Calculations with PBEsol+D3 in GPAW gave the volume per atom and density of 19 crystals that contain titanium, which are listed in the table. No calculation was needed for the mean atomic mass, which followed from the formula.

| crystal | structure | volume per atom (Å³) | density (g/cm³) | mean atomic mass (u) |
|---|---|---|---|---|
| TiAu | WC type | 15.87 | 12.81 | 122 |
| TiAu | P4/nmm | 16.00 | 12.71 | 122 |
| TiAu | CsCl type | 16.30 | 12.47 | 122 |
| Ti3Pt | Pm-3n | 14.81 | 9.49 | 85 |
| TiRh | CsCl type | 14.14 | 8.85 | 75 |
| TiPd | CsCl type | 14.93 | 8.58 | 77 |
| TiTe2 | CdI2 type | 24.41 | 6.87 | 101 |
| ZrTiN2 | P4/mmm | 10.46 | 6.63 | 42 |
| Ti3Sn | Fm-3m | 16.63 | 6.55 | 66 |
| Ti3Sn | Cu3Au type | 16.76 | 6.50 | 66 |
| Ti2Co | cubic Laves | 13.52 | 6.33 | 52 |
| TiTeSe | P3m1 | 22.32 | 6.31 | 85 |
| Ti2O | CdI2 type | 11.68 | 5.29 | 37 |
| Ti3Si | Fm-3m | 14.47 | 4.93 | 43 |
| TiO | Pm-3m | 10.84 | 4.89 | 32 |
| Ti3Al | Fm-3m | 15.58 | 4.54 | 43 |
| Ti3Al | P-6m2 | 16.00 | 4.43 | 43 |
| TiAl | WC type | 15.68 | 3.96 | 37 |
| TiAl3 | Pmm2 | 15.47 | 3.46 | 32 |

Across the table, the density ranged from 3.46 g/cm³ for TiAl3 to 12.81 g/cm³ for TiAu (WC type). Crystals with a higher density mostly had a higher mean atomic mass as well. ZrTiN2 (density 6.63 g/cm³, mean atomic mass 42 u) and TiTeSe (density 6.31 g/cm³, mean atomic mass 85 u) did not fit: the crystal with the higher density had the lower mean atomic mass. The volume per atom was 22.32 Å³ for TiTeSe and 10.46 Å³ for ZrTiN2. Because density equals the mean atomic mass divided by the volume per atom, this difference made TiTeSe the less dense crystal despite its heavier atoms. Ti2O and Ti3Al (P-6m2) formed a further exception. Ti2O had the higher density (5.29 g/cm³ against 4.43 g/cm³), yet its mean atomic mass was lower (37 u against 43 u). Although its atoms were heavier on average, Ti3Al (P-6m2) had the lower density of the two. This followed from its larger volume per atom (16.00 Å³ for Ti3Al (P-6m2), 11.68 Å³ for Ti2O), since density is mean atomic mass over volume per atom. The mean density was 12.66 g/cm³ for the 3 crystals that contain gold and 6.10 g/cm³ for all other entries.